### Distance to the site's neighbours and change in volume per atom across point defects in crystals that contain aluminium

Calculated distance to the site's neighbours and change in volume per atom for 9 point defects in crystals that contain aluminium. Method: SG4. Code: VASP 6.6.1.

```
crystal    crystal structure                      defect  mean distance to neighbours (Å)  change in volume (%)
BaLaAlS4              P2_1/m  Sc-doped, cell of 28 atoms                           2.6646                -1.542
Mg2AlAgS4              I-42m  Zn-doped, cell of 40 atoms                           2.3363                -0.794
Al6InSb7                 R3m  Ga-doped, cell of 56 atoms                           2.6324                -0.703
Al2O3                   R-3c  Co-doped, cell of 70 atoms                           1.9193                -0.042
AlGa7N8                 P3m1                     4.17% C                           1.9504                 0.434
Al3Ru4Mo              I4/mmm  Ag-doped, cell of 32 atoms                           2.6818                 0.910
AlN                 wurtzite  Cl-doped, cell of 72 atoms                           2.3821                 2.374
Al4Bi2O9                Pbam  Se-doped, cell of 30 atoms                           2.4781                 5.266
MgAl2O4                 Cmcm                     6.25% S                           2.2127                 7.105
```

Checked distance to the site's neighbours against change in volume per atom. No clear relation in this set. Distance to the site's neighbours runs from 1.9193 Å for Co-doped Al2O3 up to 2.6818 Å for Ag-doped Al3Ru4Mo.